## Calculated density of states near the Fermi level and Fermi velocity of crystals of space group F-43m

Below are calculated values of density of states near the Fermi level and Fermi velocity for 11 crystals of space group F-43m. The calculations used LDA (VWN) in FLEUR. PBE was used for the preceding structure relaxation. The mean atomic mass is given for reference. It follows from the formula alone.

```
crystal,mean atomic mass (u),DOS within 0.2 eV of the Fermi level (states/eV per atom),mean Fermi velocity (×10⁵ m/s)
AlCu2Ag,65,0.27,12.4
Cu2AgSn,88,0.23,11.3
InAu2Sn,157,0.48,11.2
AgAu2Sn,155,0.26,9.6
LiMgHgPd,85,0.36,9.3
Au2PdSn,155,0.34,9.1
LiMgAuPd,84,0.33,8.3
NiAu2Sn,143,0.55,6.1
NiCu2Ag,73,0.47,5.7
TiCu2Ag,71,0.88,3.1
Mn2FeCo,56,1.31,1.7
```

AlCu2Ag has the highest Fermi velocity in the table, at 12.4 ×10⁵ m/s. Mn2FeCo has the lowest, at 1.7 ×10⁵ m/s. Crystals with a higher density of states near the Fermi level mostly have a lower Fermi velocity. The tendency has exceptions. InAu2Sn has a higher density of states near the Fermi level than LiMgAuPd, at 0.48 states/eV per atom against 0.33 states/eV per atom. Yet its Fermi velocity is higher, at 11.2 ×10⁵ m/s against 8.3 ×10⁵ m/s.